# Computed ionisation energy and band gap for films that contain arsenic

Below are 17 films that contain arsenic with their ionisation energy and band gap. All values were calculated with PBEsol in CP2K 2026.2. I should mention that the crystal structures were relaxed beforehand with r2SCAN, not with the method used here.

```
crystal,crystal structure,film,ionisation energy (eV),band gap (eV)
BaAgAs(11-20),P6_3/mmc,4.6 Å,3.4,0.8
Al2B3As5(100),C2,8.2 Å,4.5,0.8
AlGa4Sb2As3(11-20),R3m,8.3 Å,4.7,0.8
Ga2SbAs(11-20),P3m1,8.3 Å,4.9,1.0
GaInAs2(100),Pmn2_1,12.4 Å,5.0,0.8
Ga5As3P2(100),Imm2,7.9 Å,5.0,1.1
AlGaAsN(11-20),R3m,7.1 Å,5.0,0.4
Al4GaSb2As3(11-20),R3m,6.2 Å,5.1,0.1
AlAs(11-20),wurtzite,18.0 Å,5.2,1.4
Ga2BSbAs2(11-20),P3m1,3.9 Å,5.2,1.3
Al2GaAs2P(11-20),P3m1,7.9 Å,5.2,1.1
Al2In3As3P2(010),Cm,6.2 Å,5.3,0.6
Ga3As2P(100),I-4m2,4.0 Å,5.3,1.5
Ga2BAs3(11-20),P3m1,3.9 Å,5.4,1.6
Ga2AsN(100),Pmn2_1,3.6 Å,5.4,2.0
Al5As3P2(11-20),R3m,7.9 Å,5.6,1.2
PdAs2O6(11-20),P-31m,4.9 Å,7.3,1.5
```

In most cases a larger band gap goes with a higher ionisation energy, although there are exceptions. There are exceptions, such as Ga5As3P2(100) compared with Al2In3As3P2(010). The band gap is larger for Ga5As3P2(100), at 1.1 eV rather than 0.6 eV, and yet the ionisation energy is lower, at 5.0 eV rather than 5.3 eV.